**Calculated c-axis Drude plasma energy, elastic constant C44 and basal-plane product of resistivity and mean free path for crystals of space group P-3m1 that contain ruthenium**

We calculated c-axis Drude plasma energy, elastic constant C44 and basal-plane product of resistivity and mean free path for 8 crystals of space group P-3m1 that contain ruthenium with PBEsol in the unnamed plane-wave code, and the results are collected in the table below.

```
crystal	c-axis Drude plasma energy (eV)	C44 (GPa)	basal-plane product of resistivity and mean free path (×10⁻¹⁶ Ω m²)
Ti2RuC2N	4.4	200.72	16.7
NbAl2Ru3	3.5	110.55	14.8
Zr2RuN3	5.5	190.99	14.1
Al3Ni2Ru	5.2	31.31	10.9
TiAl2Ru3	4.2	105.76	10.2
TiNb2Ru3	5.3	25.42	8.1
Al2CuRu3	4.2	90.76	7.2
Ru3Si2	5.6	76.70	5.6
```

For elastic constant C44, the range runs from 25.42 GPa for TiNb2Ru3 up to 200.72 GPa for Ti2RuC2N. In most cases a higher elastic constant C44 goes along with a larger basal-plane product of resistivity and mean free path. Al2CuRu3 and Al3Ni2Ru are a case where it does not hold. Al2CuRu3 has 90.76 GPa for elastic constant C44 and Al3Ni2Ru has 31.31 GPa, yet the basal-plane product of resistivity and mean free path of Al2CuRu3 is smaller, at 7.2 ×10⁻¹⁶ Ω m² against 10.9 ×10⁻¹⁶ Ω m².